## Table of distance to the site's neighbours, density of states near the Fermi level and change in volume per atom for point defects in crystals that contain sulfur

The 8 point defects in crystals that contain sulfur below are listed with their distance to the site's neighbours, density of states near the Fermi level and change in volume per atom, computed by LDA in GPAW 26.7.0.

| crystal | crystal structure | defect | mean distance to neighbours (Å) | DOS within 0.4 eV of the Fermi level (states/eV per atom) | change in volume (%) |
|---|---|---|---|---|---|
| NbSnS2 | P6_3/mmc | 25% O | 2.169 | 0.284 | -8.6 |
| TiPt2Se4S2 | P3m1 | 25% As | 2.452 | 0.434 | -1.6 |
| TaNbSe2S2 | P3m1 | 25% As | 2.674 | 0.744 | 0.0 |
| TaPbS2 | P6_3/mmc | Bi-doped, cell of 32 atoms | 2.845 | 0.281 | 0.1 |
| NbWS4 | P-6m2 | 25% Ta | 2.423 | 0.347 | 0.1 |
| TiS | NiAs type | 12.5% Se | 2.500 | 0.556 | 1.9 |
| NbWSe2S2 | P3m1 | 25% Bi | 3.046 | 0.309 | 2.9 |
| ZrTi2Se5S | P3m1 | 20% Bi | 2.980 | 0.387 | 4.2 |

Crystals with a larger change in volume per atom tend to have a larger distance to the site's neighbours. An exception is NbWS4 with 25% Ta: its change in volume per atom is larger than that of TaNbSe2S2 with 25% As (0.1 % against 0.0 %), yet its distance to the site's neighbours is smaller (2.423 Å against 2.674 Å). No crystal in the table exceeds NbWSe2S2 with 25% Bi in distance to the site's neighbours (3.046 Å), and none falls below NbSnS2 with 25% O (2.169 Å). Mean distance to the site's neighbours: 2.788 Å for the 4 crystals that contain selenium, 2.484 Å for the rest.